**Crystals of space group P4/mmm and their calculated minimum optical phonon frequency, lattice parameter a, band gap and Debye temperature**

The following table gives calculated values of minimum optical phonon frequency, lattice parameter a, band gap and Debye temperature for 8 crystals of space group P4/mmm. The calculations were carried out in VASP 6.6.1 at the SCAN level.

| crystal | min. optical phonon at Γ (cm⁻¹) | a (Å) | band gap (eV) | elastic Debye temperature (K) |
|---|---|---|---|---|
| SnPb3Te3Se | −48.42 | 4.5040 | 0.00 | 195.61 |
| Pb2SeS | −53.83 | 4.2802 | 0.47 | 218.15 |
| Ba2ZrPbO6 | 66.88 | 4.2458 | 0.76 | 459.24 |
| Ba2ZrSnO6 | 83.57 | 4.1773 | 2.96 | 538.26 |
| ZrAl2PbO6 | −249.24 | 3.6833 | 2.16 | 669.99 |
| MgZrAl2O6 | −243.66 | 3.5954 | 2.34 | 806.91 |
| SrZrAl2O6 | −247.25 | 3.6789 | 2.13 | 807.97 |
| CaZrAl2O6 | −240.70 | 3.6372 | 2.16 | 873.25 |

The Debye temperature of CaZrAl2O6, 873.25 K, is the highest in the set, whereas that of SnPb3Te3Se, 195.61 K, is the lowest. A general tendency emerges from the data, in that a lower Debye temperature is usually found in crystals with a larger lattice parameter a. One pair that departs from this trend is SrZrAl2O6 and MgZrAl2O6. Although the lattice parameter a of SrZrAl2O6 is larger (3.6789 Å compared with 3.5954 Å), its Debye temperature of 807.97 K is higher than the 806.91 K found for MgZrAl2O6. Averaged over the 4 crystals that contain aluminium, the Debye temperature comes to 789.53 K, compared with 352.81 K for the others. Along the series MgZrAl2O6 806.91 K, CaZrAl2O6 873.25 K, SrZrAl2O6 807.97 K, in which a single element is replaced by the next heavier member of its group, the Debye temperature does not change in one direction throughout.

Negative numbers in the following table of phonon frequencies represent imaginary frequencies. Their presence means that the structure is not stable in the form considered here.